The table covers 6 point defects in crystals that contain chlorine. Each row gives the maximum gap near the Fermi level, change in volume per atom and distance to the site's neighbours as calculated with PBE in CP2K.

| crystal | crystal structure | defect | max. gap near the Fermi level (eV) | change in volume (%) | mean distance to neighbours (Å) |
|---|---|---|---|---|---|
| Rb3Mn2Cl7 | I4/mmm | 14.3% O | 0.307 | -7.814 | 1.849 |
| AgCl | R-3m | 25% S, −3% biaxial strain in the (111) plane | 0.352 | -4.594 | 2.757 |
| Cs2AgBiCl6 | Fm-3m | Si-doped, cell of 40 atoms | 1.514 | -2.393 | 2.306 |
| Ca2AsCl | P3m1 | Ag-doped, +1.5% biaxial strain in the (0001) plane, cell of 36 atoms | 1.576 | 0.714 | 2.916 |
| CsK3Cl4 | C2/m | Ba-doped, cell of 32 atoms | 4.664 | 1.297 | 3.155 |
| SrCl2 | Pnnm | Br-doped, cell of 24 atoms | 4.868 | 1.019 | 3.070 |

Ba-doped CsK3Cl4 has the largest change in volume per atom in the table at 1.297 %, and Rb3Mn2Cl7 with 14.3% O the smallest change in volume per atom at -7.814 %. There is a tendency for the distance to the site's neighbours to be larger where the change in volume per atom is larger. Si-doped Cs2AgBiCl6 has a larger change in volume per atom than AgCl with 25% S (-2.393 % vs. -4.594 %), yet the distance to the site's neighbours of Si-doped Cs2AgBiCl6 is smaller: 2.306 Å vs. 2.757 Å.